# A table of maximum gap near the Fermi level and maximum atomic spin moment for point defects in crystals that contain magnesium

Using the unnamed code with r2SCAN, the maximum gap near the Fermi level and maximum atomic spin moment of 7 point defects in crystals that contain magnesium were calculated, and they are listed in the following table. The calculations used crystal structures that had been relaxed beforehand with PBE.

```
crystal      crystal structure                                      defect  max. gap near the Fermi level (eV)  max. spin moment of an atom (μB)
Mg4Zn3O7                  C2/m                   N-doped, cell of 42 atoms                                 2.3                             0.388
MgZn4CdO6                   Cm  Zn vacancy (site 1 of 4), cell of 35 atoms                                 1.4                             0.281
ScAlMgO4                   R3m                  Cd-doped, cell of 28 atoms                                 3.8                             0.267
MgZnCd2S2O2               Amm2                   P-doped, cell of 32 atoms                                 1.0                             0.253
MgZnSn4O10                Amm2                  Ga-doped, cell of 48 atoms                                 1.7                             0.130
Mg6BiSbAs2                  C2  As vacancy (site 1 of 2), cell of 29 atoms                                 0.2                             0.071
Ca2Mg4AsN3                  Cm                As vacancy, cell of 49 atoms                                 0.5                             0.031
```

The largest maximum atomic spin moment belongs to N-doped Mg4Zn3O7, at 0.388 μB, while the As vacancy in Ca2Mg4AsN3 has the smallest, at 0.031 μB. As a tendency, the maximum gap near the Fermi level increases with the maximum atomic spin moment, so crystals with a larger maximum atomic spin moment mostly show a larger maximum gap near the Fermi level. N-doped Mg4Zn3O7 and Cd-doped ScAlMgO4 break the pattern. The maximum atomic spin moment is 0.388 μB for N-doped Mg4Zn3O7 and 0.267 μB for Cd-doped ScAlMgO4, yet the maximum gap near the Fermi level of N-doped Mg4Zn3O7, 2.3 eV, is smaller than the 3.8 eV of Cd-doped ScAlMgO4. Grouping the crystals shows that the 4 which contain zinc reach a mean maximum atomic spin moment of 0.263 μB, against 0.123 μB for the others.